For 8 crystals of space group I-4 that contain oxygen, the table lists lattice parameter c and volume per atom. These are calculated values, obtained with PET-MAD-S 1.6+D3(BJ) in UPET.

| crystal | c (Å) | volume per atom (Å³) |
|---|---|---|
| ZrHf2TiO8 | 10.379 | 10.854 |
| ZrHfSiGeO8 | 10.468 | 10.013 |
| SrCaZrTiO6 | 8.054 | 12.373 |
| AlAsO4 | 7.519 | 15.934 |
| ZrHfTiGeO8 | 10.444 | 10.451 |
| SrCaScVO6 | 7.885 | 11.688 |
| CaHfTiPbO6 | 8.067 | 12.394 |
| BAsO4 | 6.824 | 11.282 |

The volume per atom is largest for AlAsO4, at 15.934 Å³, and smallest for ZrHfSiGeO8, at 10.013 Å³. If you compare two crystals, the one with the larger volume per atom usually has the smaller lattice parameter c. The trend breaks down for CaHfTiPbO6 and BAsO4. Although CaHfTiPbO6 has the larger volume per atom of the two (12.394 Å³ and 11.282 Å³), its lattice parameter c is larger than that of BAsO4 (8.067 Å and 6.824 Å).